Table of transverse speed of sound and longitudinal speed of sound for crystals that contain cadmium

Calculated with MACE-MPA-0 in MACE, the transverse speed of sound and longitudinal speed of sound of 14 crystals that contain cadmium are set out below. The mean atomic mass requires no calculation, being determined by the formula.

| crystal | transverse speed of sound (km/s) | mean atomic mass (u) | longitudinal speed of sound (km/s) |
|---|---|---|---|
| Sc2CdO4 (spinel) | 3.26 | 38.05 | 6.48 |
| Ga2Cd3SnO8 (Cm) | 2.37 | 51.67 | 5.28 |
| Cd2Ag3BiO6 (C2/m) | 1.78 | 71.12 | 3.99 |
| ZnCd4O5 (I4/m) | 2.46 | 59.50 | 5.00 |
| ZnCd3SeS3 (Amm2) | 1.89 | 72.22 | 3.97 |
| CdHgTeSe (P3m1) | 1.42 | 129.89 | 2.90 |
| MnCd3O4 (Pm-3m) | 2.53 | 57.02 | 5.19 |
| MnCd3O4 (P4/mmm) | 2.53 | 57.02 | 5.19 |
| CdHg4S5 (I-4m2) | 1.50 | 107.51 | 3.23 |
| CdSnAs2 (R-3m) | 1.89 | 95.24 | 3.70 |
| Mg2Zn3CdO6 (C2) | 2.75 | 37.76 | 5.75 |
| MgZnCdHgSe4 (Pm) | 1.73 | 89.82 | 3.49 |
| Zn2CdHgS4 (P3m1) | 2.01 | 71.50 | 4.06 |
| CdCu5O6 (Cm) | 1.95 | 43.84 | 3.69 |

On the whole, a higher longitudinal speed of sound goes with a higher transverse speed of sound. One departure from the tendency involves Cd2Ag3BiO6 and CdCu5O6. Although Cd2Ag3BiO6 has the higher longitudinal speed of sound of the two, at 3.99 km/s against 3.69 km/s, its transverse speed of sound of 1.78 km/s is lower than the 1.95 km/s of CdCu5O6. The longitudinal speed of sound ranges from 2.90 km/s for CdHgTeSe to 6.48 km/s for Sc2CdO4. Taking the 8 crystals that contain oxygen separately gives a mean longitudinal speed of sound of 5.07 km/s, while the remaining crystals average 3.56 km/s.